# Band gap and mean nearest-neighbour distance calculated for crystals that contain selenium

For 10 crystals that contain selenium, the band gap and mean nearest-neighbour distance were computed at the revPBE+D3 level with SIESTA. The results are collected in the table.

```
crystal	structure	band gap (eV)	mean nearest-neighbour distance (Å)
HgSe	wurtzite	0.00	2.66
Bi2Sb2Se3S3	R3m	0.31	2.82
Zn3Cd2Te4Se	Imm2	1.07	2.64
Zn3HgSe4	P-43m	0.97	2.47
ZnBe2CdTe2Se2	Cm	1.64	2.37
Zn3Be2Te4Se	Imm2	1.92	2.49
ZnSe	zinc blende	1.70	2.44
HgSe	zinc blende	0.00	2.64
Ga2TeSe	R3m	0.34	2.53
ZnHgSe2	P-4m2	0.31	2.49
```

The band gap is mostly smaller where the mean nearest-neighbour distance is larger. Against this trend, the band gap of Zn3Cd2Te4Se (1.07 eV) is larger than that of ZnHgSe2 (0.31 eV), even though the mean nearest-neighbour distance of Zn3Cd2Te4Se (2.64 Å) is larger than that of ZnHgSe2 (2.49 Å). Also inconsistent with the tendency are the values for Bi2Sb2Se3S3 and HgSe (zinc blende). The band gap of Bi2Sb2Se3S3 is larger (0.31 eV against 0.00 eV), even though Bi2Sb2Se3S3 has the larger mean nearest-neighbour distance (2.82 Å against 2.64 Å).